This table holds 11 carbon vacancies in crystals that contain nitrogen. Each row gives the defect formation energy, maximum shift of a host atom and outward shift of the neighbours, calculated with PET-MAD-S 1.6 in UPET 0.3.1.

```
crystal     crystal structure                                               defect  defect formation energy (eV)  max. shift of a host atom (Å)  mean outward shift of neighbours (Å)
Hf2Ti3C2N3                R3m  C vacancy (next to 3 Hf and 3 Ti), cell of 39 atoms                          1.64                           0.10                                 0.074
Zr3CN2                  P-3m1                          C vacancy, cell of 23 atoms                          1.87                           0.07                                 0.066
Nb3CN2                   Amm2                          C vacancy, cell of 29 atoms                          1.79                           0.04                                 0.025
Ta3CN2                  P-6m2                          C vacancy, cell of 23 atoms                          2.12                           0.04                                 0.037
Zr4CN                    Cmmm                          C vacancy, cell of 23 atoms                          2.77                           0.05                                 0.041
ZrHf2CN2                 Imm2                          C vacancy, cell of 29 atoms                          2.06                           0.06                                 0.048
Sc4C3N                  Pm-3m                          C vacancy, cell of 31 atoms                         -1.92                           0.12                                 0.117
TiNbCN                  I-4m2  C vacancy (next to 2 Nb and 4 Ti), cell of 31 atoms                          1.17                           0.08                                 0.060
Ti3CN2                 I4/mmm                          C vacancy, cell of 29 atoms                          1.07                           0.12                                 0.083
Ti2CN                    R-3m                          C vacancy, cell of 27 atoms                          1.25                           0.11                                 0.104
ZrNb3C2N2                P3m1  C vacancy (next to 3 Nb and 3 Zr), cell of 31 atoms                          1.44                           0.07                                 0.037
```

The outward shift of the neighbours and the maximum shift of a host atom tend to rise together. A larger outward shift of the neighbours usually goes with a larger maximum shift of a host atom. The C vacancy in ZrNb3C2N2 has an outward shift of the neighbours of 0.037 Å and a maximum shift of a host atom of 0.07 Å. The C vacancy in Zr4CN has a larger outward shift of the neighbours, 0.041 Å. Its maximum shift of a host atom, 0.05 Å, is nonetheless smaller. This pair goes against the trend. The 4 crystals that contain titanium have a mean maximum shift of a host atom of 0.10 Å. The others have a mean of 0.06 Å. The defects are neutral. Their energies are for atoms exchanged with the pure elements.